## Crystals that contain caesium: band gap and mean nearest-neighbour distance

Listed here are 14 crystals that contain caesium together with their band gap and mean nearest-neighbour distance. The values come from optB88-vdW calculations run in SIESTA. The column for mean atomic mass needs no calculation, since the formula determines it.

| crystal | structure | mean atomic mass (u) | band gap (eV) | mean nearest-neighbour distance (Å) |
|---|---|---|---|---|
| CsO2 | I4/mmm | 55 | 0.000 | 1.894 |
| CsSbF6 | R-3 | 46 | 4.244 | 2.098 |
| CsLaTa2O6 | Fm-3m | 73 | 0.000 | 2.217 |
| CsRbY2Cd2N4 | P222 | 68 | 0.337 | 2.505 |
| CsYCdN2 | P222 | 72 | 0.371 | 2.516 |
| Cs2AgAuBr2Cl4 | Fmmm | 87 | 0.000 | 2.722 |
| Cs2InCuBr6 | P4/mmm | 92 | 0.000 | 2.900 |
| Cs2InAgBr6 | P4/mmm | 97 | 0.000 | 2.939 |
| CsGeI2Cl | Pmm2 | 99 | 0.788 | 2.951 |
| Cs2InAuBr6 | P4/mmm | 106 | 0.000 | 2.955 |
| Cs2InHgBr6 | P4/mmm | 106 | 0.000 | 3.008 |
| CsGeI2Br | Pmm2 | 108 | 0.731 | 3.020 |
| CsHgBr3 | cubic perovskite | 115 | 0.000 | 3.037 |
| Cs5Br2Cl3 | Immm | 93 | 4.422 | 3.478 |

On the whole, the mean nearest-neighbour distance and the mean atomic mass rise together: a larger mean nearest-neighbour distance mostly goes with a higher mean atomic mass. One exception is Cs5Br2Cl3. Its mean nearest-neighbour distance of 3.478 Å is larger than the 2.955 Å of Cs2InAuBr6, but its mean atomic mass, 93 u, is lower than that of Cs2InAuBr6, 106 u. The mean nearest-neighbour distance grows steadily as one element is replaced by the next heavier member of its group (Cs2InCuBr6 2.900 Å, Cs2InAgBr6 2.939 Å, Cs2InAuBr6 2.955 Å). At 3.478 Å, the mean nearest-neighbour distance of Cs5Br2Cl3 is the largest in the set. At the other end is CsO2, with 1.894 Å.